Crystals that contain niobium: computed mean nearest-neighbour distance and density of states near the Fermi level

Each row is one of 10 crystals that contain niobium. The columns hold the mean nearest-neighbour distance and density of states near the Fermi level. We calculated them in the unnamed plane-wave code with HSEsol.

| crystal | mean nearest-neighbour distance (Å) | DOS within 0.2 eV of the Fermi level (states/eV per atom) |
|---|---|---|
| Nb4Al3 (P6/mmm) | 2.60 | 0.611 |
| Nb2V2CN3 (P4mm) | 2.03 | 0.526 |
| TiTa2NbN4 (Pmm2) | 2.18 | 0.358 |
| Nb4CN2 (I-4m2) | 2.14 | 0.356 |
| Nb4VC2N3 (P-6m2) | 2.17 | 0.351 |
| Ti2Nb2CN3 (P4mm) | 2.10 | 0.310 |
| Zr2Nb2CN3 (P4mm) | 2.18 | 0.277 |
| NbW2CN2 (Cm) | 2.16 | 0.256 |
| NbN (WC type) | 2.21 | 0.035 |
| Ta2NbVN4 (Pmm2) | 2.15 | 0.032 |

There is no clear link between the mean nearest-neighbour distance and the density of states near the Fermi level here.